Films that contain lead: electron affinity, ionisation energy and band gap

The table below lists the electron affinity, ionisation energy and band gap of 8 films that contain lead, calculated with LDA in SIESTA. Before these calculations, the structures had been relaxed with r2SCAN.

```
crystal           crystal structure    film  electron affinity (eV)  ionisation energy (eV)  band gap (eV)
SnPb4TeS4(11-20)                R3m   4.2 Å                    3.38                   4.681           1.30
SnPb4S5(010)                   Immm  11.6 Å                    3.37                   4.482           1.11
Pb2TeSe(110)                   P4mm  12.7 Å                    4.02                   4.845           0.82
PbClF(11-20)               P6_3/mmc   8.5 Å                    3.03                   6.814           3.78
MgPb3S4(10-10)                 R-3m   3.5 Å                    4.18                   4.446           0.27
Pb4TeSeS2(100)                 C2/m   7.0 Å                    4.88                   5.297           0.42
Pb2TeS(11-20)                  R-3m   4.4 Å                    3.45                   4.861           1.41
Cd2Pb3Se5(010)                 C2/m   9.0 Å                    4.02                   4.905           0.89
```

On the whole, the band gap tends to be smaller where the electron affinity is larger. This does not hold for Pb2TeS(11-20) and SnPb4S5(010). Although Pb2TeS(11-20) has a larger electron affinity, 3.45 eV against 3.37 eV, its band gap of 1.41 eV is larger than the 1.11 eV of SnPb4S5(010). The smallest band gap belongs to MgPb3S4(10-10), at 0.27 eV. The largest belongs to PbClF(11-20), at 3.78 eV.